## Calculated minimum direct gaps for crystals of space group Fm-3m

I ran GLLB-SC calculations in GPAW on 15 crystals of space group Fm-3m, and the table below collects their minimum direct gaps. The geometries come from an earlier relaxation with PBEsol. The mean atomic mass needs no calculation. It is fixed by the formula.

\begin{tabular}{lrr}
\hline
crystal & mean atomic mass (u) & minimum direct gap (eV) \\
\hline
Ba2HfTiO6 & 60 & 4.776 \\
Cs2InAgF6 & 60 & 5.058 \\
Cs2PbCl6 & 76 & 3.037 \\
Cs2SiF6 & 45 & 13.513 \\
K3As & 48 & 2.921 \\
Cs2NaYCl6 & 59 & 8.760 \\
Sr2CaMoO6 & 41 & 4.159 \\
Rb2PdF6 & 43 & 4.087 \\
NaBiF6 & 43 & 6.132 \\
Rb2TlBiCl6 & 80 & 3.139 \\
Sr2ZnMoO6 & 43 & 4.044 \\
Cs2KYCl6 & 61 & 9.030 \\
Cs2LiYCl6 & 57 & 8.429 \\
K2AgSbCl6 & 52 & 3.278 \\
K2GaAgF6 & 37 & 5.104 \\
\hline
\end{tabular}

The minimum direct gap is largest for Cs2SiF6 and smallest for K3As, at 13.513 eV and 2.921 eV respectively. The mean atomic mass does not follow the minimum direct gap in any clear way here.

Averaged over the 3 crystals that contain yttrium, the minimum direct gap is 8.740 eV, against 4.937 eV for the rest. Down the group, the minimum direct gap grows step by step: Cs2LiYCl6 8.429 eV, Cs2NaYCl6 8.760 eV, Cs2KYCl6 9.030 eV.